Crystals that contain oxygen: calculated maximum atomic spin moment and minimum direct gap

I calculated the maximum atomic spin moment and minimum direct gap of 6 crystals that contain oxygen with PBEsol+U, using VASP, and collect the results in the table below. All calculations start from structures that I relaxed previously with PBEsol. Unlike the other columns, the mean atomic mass is not a result of the calculations but is fixed by the formula.

```
crystal            mean atomic mass (u)  max. spin moment of an atom (μB)  minimum direct gap (eV)
Li2Cu2TeO6 (C2/m)                  33.1                              0.70                    2.615
Cu2Ag2TeO6 (C2/m)                  51.5                              0.72                    0.957
GaFeO3 (R32)                       34.7                              4.23                    2.576
ScFeO3 (R32)                       29.8                              4.22                    2.745
InFeO3 (R32)                       43.7                              4.24                    2.330
Na2Cu2TeO6 (C2/m)                  36.1                              0.71                    2.490
```

I find that the order of the crystals by mean atomic mass is precisely the opposite of their order by minimum direct gap.